# Transverse speed of sound, elastic constant C11 and elastic constant C12 for a set of crystals of space group P-3m1

Listed below are 10 crystals of space group P-3m1 with their transverse speed of sound, elastic constant C11 and elastic constant C12. These are calculated values, obtained with PBEsol in the unnamed code.

| crystal | transverse speed of sound (km/s) | C11 (GPa) | C12 (GPa) |
|---|---|---|---|
| Ti3MoGe2 | 2.49 | 234 | 176.4 |
| Ti3Cu2Mo | 2.38 | 239 | 133.6 |
| Ti3MoSi2 | 3.07 | 253 | 186.0 |
| Ti3Al2Mo | 3.67 | 257 | 113.8 |
| PdRu | 2.77 | 441 | 196.3 |
| Sc2ZrN3 | 5.66 | 463 | 112.6 |
| Zr3CN2 | 4.86 | 475 | 137.5 |
| Sc2HfN3 | 4.85 | 476 | 111.3 |
| Ti3CN2 | 6.21 | 555 | 146.5 |
| IrRu | 3.14 | 654 | 220.2 |

There is a general tendency for the elastic constant C11 to be higher where the transverse speed of sound is higher. For Sc2ZrN3 and IrRu the tendency is reversed. The transverse speed of sound is 5.66 km/s for Sc2ZrN3 and 3.14 km/s for IrRu, while the elastic constant C11 is 463 GPa and 654 GPa, so that the elastic constant C11 of Sc2ZrN3 is lower despite its higher transverse speed of sound. The 4 crystals that contain nitrogen have a mean transverse speed of sound of 5.39 km/s, the others one of 2.92 km/s. In the table, Ti3CN2 has the highest transverse speed of sound and Ti3Cu2Mo the lowest transverse speed of sound, with values of 6.21 km/s and 2.38 km/s respectively.